For 15 crystals that contain aluminium, the density and shear modulus were calculated with SevenNet-l3i5 using SevenNet 0.13.0, and the results are collected in the following table. The mean atomic mass needs no calculation, since it is determined by the formula of each crystal.

```
crystal        structure  mean atomic mass (u)  density (g/cm³)  shear modulus (GPa)
Sc5Al2N7            C2/m                    27             4.17                135.2
HfAl4C4            P-3m1                    37             5.22                118.5
Mg2ZnAl2Si3N8         Pm                    23             3.50                 95.2
Zn2Al2GaInO8        C2/m                    36             5.42                 77.5
Al3CoNiRu          P-3m1                    50             6.70                 62.9
AlInCdO4            Imma                    45             6.00                 56.1
ZnAlFe2Co4        P4/nmm                    55             7.76                 49.9
Ti2Al5Ni2Rh5        P4mm                    62             7.51                 38.6
AlAuSb4O12          P2/m                    50             6.65                 31.6
Al2Cu3Ru3           R-3m                    68             8.37                 27.8
Al4CoAg             R-3m                    46             4.42                 26.6
Al10Ga2C3             C2                    30             2.53                 16.5
BaAl2Ga2            C2/m                    66             4.69                 15.1
AlInTe2             R-3m                    99             5.62                 13.7
AlGa3Au2           Pn-3m                   105             8.90                  6.3
```

As a rule, though not without exceptions, the crystals whose shear modulus is higher are those whose mean atomic mass is lower. A case that does not fit is that of Al3CoNiRu and Al10Ga2C3. The shear modulus is 62.9 GPa for Al3CoNiRu and 16.5 GPa for Al10Ga2C3, and the mean atomic mass is 50 u and 30 u, so the crystal with the higher shear modulus here has the higher mean atomic mass. The same kind of departure appears when ZnAlFe2Co4 is compared with Al4CoAg. At 49.9 GPa, the shear modulus of ZnAlFe2Co4 is higher than that of Al4CoAg, which is 26.6 GPa, but the mean atomic mass of ZnAlFe2Co4, at 55 u, is higher than the value of 46 u for Al4CoAg.